Point defects in crystals that contain oxygen: calculated defect formation energy and maximum gap near the Fermi level

Using GPAW 26.7.0 with PBE, I obtained defect formation energy and maximum gap near the Fermi level for 17 point defects in crystals that contain oxygen. These are listed in the table.

| crystal | crystal structure | defect | defect formation energy (eV) | max. gap near the Fermi level (eV) |
|---|---|---|---|---|
| Sc2AlInO6 | R3 | Al-on-In antisite, cell of 40 atoms | -3.0 | 3.722 |
| BaZrO3 | Cmmm | Ba-on-Zr antisite, +0.8% biaxial strain in the (110) plane, cell of 30 atoms | 9.3 | 3.213 |
| BaPbS2O8 | Pmc2_1 | O vacancy (site 6 of 6), cell of 23 atoms | 2.5 | 3.187 |
| SnO | – | Sn vacancy, sheet, cell of 35 atoms | 0.5 | 2.821 |
| Cs3ScV2O8 | P-3m1 | O vacancy (4-fold site), cell of 27 atoms | 5.1 | 2.651 |
| Y2TaNbO8 | C2 | O vacancy (site 3 of 4), cell of 23 atoms | 6.2 | 2.600 |
| ZrHfGe2O8 | I-4 | O vacancy (site 1 of 2), cell of 23 atoms | 3.7 | 2.582 |
| HfO2 | P2_1/c | Hf interstitial, cell of 25 atoms | 16.2 | 2.304 |
| ScZnInO4 | Imma | In vacancy, cell of 27 atoms | 7.5 | 2.208 |
| ScInO3 | R32 | O vacancy (site 1 of 2), cell of 39 atoms | 3.9 | 2.195 |
| BaTiO3 | P4mm | Ti interstitial, −1% biaxial strain in the (001) plane, cell of 41 atoms | 3.9 | 1.948 |
| MgZnO2 | P3m1 | Mg-on-Zn antisite, cell of 36 atoms | -2.4 | 1.911 |
| HfTiSi2O8 | Cmmm | O interstitial, cell of 25 atoms | 1.7 | 1.903 |
| RbHf2AlS5O | Amm2 | S vacancy (next to 1 Al), cell of 29 atoms | 3.1 | 1.012 |
| AlInCu2O4 | Pnnm | In-on-Al antisite, cell of 32 atoms | 3.8 | 0.863 |
| GeSn3O8 | Pmm2 | Sn vacancy (site 6 of 6), cell of 23 atoms | 11.4 | 0.523 |
| Bi2SeO2 | I4/mmm | Se-on-Bi antisite, cell of 25 atoms | 2.8 | 0.332 |

Within this set, the maximum gap near the Fermi level does not follow the defect formation energy in any recognizable manner. Of all the crystals, the Al-on-In antisite in Sc2AlInO6 has the largest maximum gap near the Fermi level, at 3.722 eV, and the Se-on-Bi antisite in Bi2SeO2 has the smallest, at 0.332 eV.

Defect energies are for neutral defects, with atoms exchanged with the pure elements.